### Distance to the site's neighbours and change in volume per atom of point defects in crystals that contain tellurium

The table lists distance to the site's neighbours and change in volume per atom for 13 point defects in crystals that contain tellurium. All values were calculated with r2SCAN+D3(BJ)-ATM in the unnamed plane-wave code.

```
crystal,crystal structure,defect,mean distance to neighbours (Å),change in volume (%)
TiTe2,CdI2 type,"Zr-doped, cell of 27 atoms",2.8619,1.6
In2GeTe,I-42d,"Sn-doped, cell of 32 atoms",2.7525,1.4
Ga2TeS2,I4_1md,"As-doped, cell of 30 atoms",2.4241,1.1
Al2CuAgTe4,I-42m,"Ge-doped, cell of 32 atoms",2.7584,0.8
Hf5Te4,I4/m,"I-doped, cell of 27 atoms",2.9697,-0.1
ZnCdTe2,R3m,"Ga-doped, cell of 28 atoms",2.7149,-0.2
Hf2TeSe2S,P3m1,"I-doped, cell of 24 atoms",2.9377,-0.2
ZrHfTe2Se2,P3m1,12.5% Bi,3.0691,-0.3
Bi3Te2S,P-3m1,6.25% Se,3.1569,-0.7
Sb2TeSe2,R3m,"As-doped, cell of 35 atoms",2.9100,-0.8
BiSb3Te3S3,R3m,8.33% P,2.6269,-1.6
BiSbTe2Se,P-1,"P-doped, cell of 30 atoms",2.6746,-1.9
Zn6TeSe3S2,P2,"N-doped, cell of 24 atoms",1.9782,-5.3
```

At the top of the range in distance to the site's neighbours stands Bi3Te2S with 6.25% Se with 3.1569 Å. At the bottom stands N-doped Zn6TeSe3S2 with 1.9782 Å. Across these crystals, knowing the change in volume per atom says little about the distance to the site's neighbours. The 3 crystals that contain hafnium have a mean distance to the site's neighbours of 2.9922 Å, the others one of 2.6858 Å.